Results for crystals that contain yttrium: band gap and effective hole mass

Calculations with WC in FLEUR were carried out for 8 crystals that contain yttrium. The table gives the resulting band gap and effective hole mass. Prior to these calculations, all structures were relaxed with PBE.

| crystal | band gap (eV) | hole mass (mₑ) |
|---|---|---|
| La2YGaO6 (R-3) | 4.2 | 1.3 |
| YAlN2 (R-3m) | 0.6 | 0.5 |
| Y6ScInN8 (P2/m) | 0.5 | 0.4 |
| YInN2 (I4_1/amd) | 1.1 | 0.6 |
| LiYTe2 (R3m) | 1.5 | 1.0 |
| Y2ScAlN4 (I4/mmm) | 0.4 | 0.4 |
| YSc2InN4 (I-4m2) | 0.7 | 0.4 |
| YScAlN3 (Pmmm) | 0.5 | 0.4 |

The band gap ranges from 0.4 eV for Y2ScAlN4 to 4.2 eV for La2YGaO6. In general, the effective hole mass is larger where the band gap is larger, with some exceptions. Not every pair follows the trend, however. YSc2InN4 has a larger band gap than YAlN2, with 0.7 eV compared with 0.6 eV, but its effective hole mass of 0.4 mₑ is smaller than the 0.5 mₑ of YAlN2. For the 4 crystals that contain scandium, the band gap averages 0.5 eV. The corresponding figure for the other crystals is 1.9 eV. Whether all of these crystals can actually be prepared is not determined by the calculations, and several of them exist only on paper.